## Results for crystals of space group P-4m2, net spin moments per atom

For 13 crystals of space group P-4m2 I computed the net spin moments per atom with PBE in SIESTA 5.4.2, and the results are collected in the table below. These calculations start from structures that had already been relaxed with PBEsol. Unlike the other columns, the mean atomic mass is simply worked out from the formula.

```
crystal      net moment per atom (μB)  mean atomic mass (u)
Ti3NbO8                         0.071                 30.37
Hf2TiVO8                        0.083                 48.65
Hf2TiMoO8                       0.164                 52.40
Ti3Co8Mo                        0.191                 59.25
Fe3Co2Cu7                       0.974                 60.85
FeCo3Ni3Pd                      1.226                 64.39
TiCo8Mo3                        0.372                 67.27
Mn2NiCuSb2                      1.444                 79.27
TiTa3Co8                        0.205                 88.52
TiCo8W3                         0.240                 89.24
Mn2NiCuBiSb                     1.462                 93.81
Fe2Ni3Pt3                       1.192                109.13
Y2MnIrPb2                       0.646                139.90
```

The net spin moment per atom is largest for Mn2NiCuBiSb, at 1.462 μB, and smallest for Ti3NbO8, at 0.071 μB. Crystals with a higher mean atomic mass tend to have a larger net spin moment per atom as well, though the trend is not strict.

The trend breaks for TiTa3Co8 relative to Fe3Co2Cu7, where a higher mean atomic mass (88.52 u rather than 60.85 u) comes with a net spin moment per atom that is smaller, namely 0.205 μB rather than 0.974 μB. The same happens with TiCo8W3 and FeCo3Ni3Pd, where TiCo8W3 has a higher mean atomic mass of 89.24 u against 64.39 u for FeCo3Ni3Pd and still ends up with a smaller net spin moment per atom, 0.240 μB as opposed to 1.226 μB. Splitting the table, the 4 crystals that contain nickel come to a mean net spin moment per atom of 1.331 μB, and the others to 0.327 μB.